This table covers 6 point defects in crystals that contain carbon. The columns give change in volume per atom and density of states near the Fermi level, calculated with PBE using the unnamed code.

| crystal | crystal structure | defect | change in volume (%) | DOS within 0.4 eV of the Fermi level (states/eV per atom) |
|---|---|---|---|---|
| Nb2AlC | P6_3/mmc | Hf-doped, cell of 32 atoms | 0.65 | 0.4 |
| Si2GeC | Pmn2_1 | 12.5% B | 1.59 | 0.1 |
| Cu3HgC | R-3m | Pb-doped, cell of 35 atoms | 1.36 | 0.3 |
| Hf6C5 | C2/m | 20% Cl | 6.25 | 0.3 |
| Ti3WCN | Imm2 | 20% Mo | 0.02 | 0.5 |
| NbSiC2 | Cm | 12.5% Sb, +1.2% biaxial strain in the (11-20) plane | 1.27 | 0.3 |

Ti3WCN with 20% Mo has the highest density of states near the Fermi level in the table, at 0.5 states/eV per atom. Si2GeC with 12.5% B has the lowest, at 0.1 states/eV per atom. Sorting by the density of states near the Fermi level roughly sorts the crystals by the change in volume per atom in reverse. The tendency does not hold for Hf6C5 with 20% Cl and Si2GeC with 12.5% B. Hf6C5 with 20% Cl has a higher density of states near the Fermi level (0.3 states/eV per atom vs. 0.1 states/eV per atom). Its change in volume per atom is nonetheless larger (6.25 % vs. 1.59 %).